The following table summarizes the mean nearest-neighbour distance and band gap of 10 films that contain nitrogen, as calculated with VASP at the HSE06 level.

```
crystal        crystal structure    film  mean nearest-neighbour distance (Å)  band gap (eV)
Mg3BN3(110)               P4/mmm  10.9 Å                                1.742          1.500
ScGaN2(10-10)               R-3m   5.4 Å                                1.922          1.820
ScBN2(11-20)                P3m1   6.1 Å                                1.608          1.939
InAlN2(100)               Pna2_1   8.6 Å                                1.887          2.148
TaNO(100)                 P2_1/c   4.9 Å                                1.948          2.155
AlBPN(11-20)                P3m1   4.7 Å                                1.678          2.284
GaBN2(11-20)                P3m1   8.6 Å                                1.600          3.334
AlBN2(11-20)                 R3m   7.1 Å                                1.588          3.340
SiGeN2O(010)                  Cc  11.3 Å                                1.677          3.970
SiN2(001)                   Pa-3   6.7 Å                                1.582          4.669
```

A tendency for the band gap to be smaller in crystals whose mean nearest-neighbour distance is larger can be seen in the table. Contrary to this tendency, TaNO(100) has a larger mean nearest-neighbour distance than Mg3BN3(110) (1.948 Å against 1.742 Å), while its band gap is larger (2.155 eV against 1.500 eV). The largest mean nearest-neighbour distance in the table is found for TaNO(100) (1.948 Å), and the smallest for SiN2(001) (1.582 Å). A similar mean nearest-neighbour distance does not imply a similar band gap, as shown by ScBN2(11-20) (1.608 Å, 1.939 eV) and GaBN2(11-20) (1.600 Å, 3.334 eV).